A table of mean nearest-neighbour distance and ionisation energy for films that contain gallium

Here we have calculated the mean nearest-neighbour distance and ionisation energy for 18 films that contain gallium, using PBEsol as the method and SIESTA 5.4.2 as the program, and collected the results in a table.

| crystal | crystal structure | film | mean nearest-neighbour distance (Å) | ionisation energy (eV) |
|---|---|---|---|---|
| Ga2O3(100) | C2/m | 17.9 Å | 1.878 | 7.1 |
| GaInO3(10-10) | P6_3/mmc | 11.4 Å | 1.984 | 6.0 |
| LiGaO2(001) | I4_1/amd | 10.7 Å | 1.984 | 5.7 |
| Ga2PN(11-20) | R3m | 7.0 Å | 2.027 | 5.3 |
| GaCuSe2(110) | I-42d | 7.9 Å | 2.391 | 5.3 |
| GaInP2(11-20) | P3m1 | 6.0 Å | 2.402 | 5.4 |
| GaAs(110) | zinc blende | 4.0 Å | 2.418 | 5.2 |
| GaAgSe2(110) | I-42d | 6.3 Å | 2.441 | 5.7 |
| GaCuTe2(11-20) | R-3m | 4.0 Å | 2.503 | 4.9 |
| Ga2SbAs(11-20) | R3m | 6.3 Å | 2.522 | 4.7 |
| Ga2InSbAs2(11-20) | P3m1 | 8.5 Å | 2.542 | 4.7 |
| GaInBiAs(11-20) | P3m1 | 8.7 Å | 2.580 | 4.5 |
| GaInSbAs(11-20) | R3m | 8.8 Å | 2.585 | 4.7 |
| GaSb(110) | – | 9 Å, Sb at the surface | 2.663 | 4.6 |
| GaInSb2(11-20) | P3m1 | 4.5 Å | 2.672 | 5.0 |
| MgScGa(110) | – | 9 Å, Sc at the surface | 2.734 | 3.6 |
| GaInBiSb(11-20) | R3m | 9.1 Å | 2.750 | 4.2 |
| LuMg2ScGa2(110) | – | 9 Å, Lu at the surface | 2.750 | 3.5 |

The mean nearest-neighbour distance and the ionisation energy generally move in opposite directions here: where the mean nearest-neighbour distance is larger, the ionisation energy is usually lower. We should not expect the rule to hold for every pair. For GaAgSe2(110) and Ga2PN(11-20), the mean nearest-neighbour distance values are 2.441 Å and 2.027 Å, so GaAgSe2(110) has the larger one, but the ionisation energy values are 5.7 eV and 5.3 eV, and the ionisation energy of GaAgSe2(110) is higher.